Crystals that contain calcium and their elastic constant C44, elastic constant C12 and shear modulus

For 9 crystals that contain calcium, we calculated the elastic constant C44, elastic constant C12 and shear modulus with MACE-MPA-0 as implemented in MACE.

| crystal | structure | C44 (GPa) | C12 (GPa) | shear modulus (GPa) |
|---|---|---|---|---|
| CaSc2SnO6 | R3 | 68 | 119.1 | 68.75 |
| CaCdO2 | P4/mmm | 54 | 66.6 | 56.13 |
| Ca3GaO | Pm-3m | 45 | 41.3 | 30.84 |
| Ca2Cr2O5 | P4/mmm | 36 | 174.7 | 48.61 |
| Ca2MgOsO6 | Fm-3m | 30 | 79.8 | 44.20 |
| CaSc2Si2O8 | P-3c1 | 22 | 51.0 | 27.45 |
| CaAg4As2 | R-3m | 19 | 62.5 | 19.27 |
| CaMg9Fe2 | P6/mmm | 19 | 20.6 | 20.13 |
| BaCaMg2O4 | P4/mmm | 10 | 104.1 | 36.62 |

- Of all crystals listed, Ca2Cr2O5 has the highest elastic constant C12 (174.7 GPa), while CaMg9Fe2 has the lowest elastic constant C12 (20.6 GPa).
- On the whole, the elastic constant C12 and the shear modulus rise together, with a higher elastic constant C12 mostly matching a higher shear modulus.
- CaAg4As2 and Ca3GaO run against this tendency. CaAg4As2 has the higher elastic constant C12 of the two (62.5 GPa against 41.3 GPa), yet its shear modulus is lower (19.27 GPa against 30.84 GPa).

Whether all of these crystals can be made is not settled by such calculations. Some of them exist only on paper.